Here are the mean nearest-neighbour distance and density of 10 crystals of space group R-3m that contain tungsten, as obtained from EAM calculations with LAMMPS. The mean atomic mass column needs no calculation, since it is fixed by the formula.

\begin{tabular}{lrrr}
\hline
crystal & mean atomic mass (u) & mean nearest-neighbour distance (Å) & density (g/cm³) \\
\hline
ReW3 & 184 & 2.6797 & 20.3 \\
ReW4 & 184 & 2.6993 & 20.1 \\
Ta2W3 & 183 & 2.7400 & 18.2 \\
TaW6Mo & 172 & 2.7528 & 17.8 \\
AgW3 & 165 & 2.7506 & 16.5 \\
TiW3 & 150 & 2.7544 & 15.3 \\
W3Mo2 & 149 & 2.7297 & 15.5 \\
WMo & 140 & 2.7411 & 14.6 \\
TiTaW2Mo4 & 123 & 2.7510 & 12.5 \\
TiW & 116 & 2.9020 & 10.9 \\
\hline
\end{tabular}

The extremes of the density are ReW3 at 20.3 g/cm³ and TiW at 10.9 g/cm³. There is a tendency for the mean atomic mass to be higher where the density is higher.

W3Mo2 and TiW3 go against this: the density of W3Mo2 is higher (15.5 g/cm³ against 15.3 g/cm³), yet its mean atomic mass is lower (149 u against 150 u). The mean density is 12.9 g/cm³ among the 3 crystals that contain titanium and 17.6 g/cm³ among the others.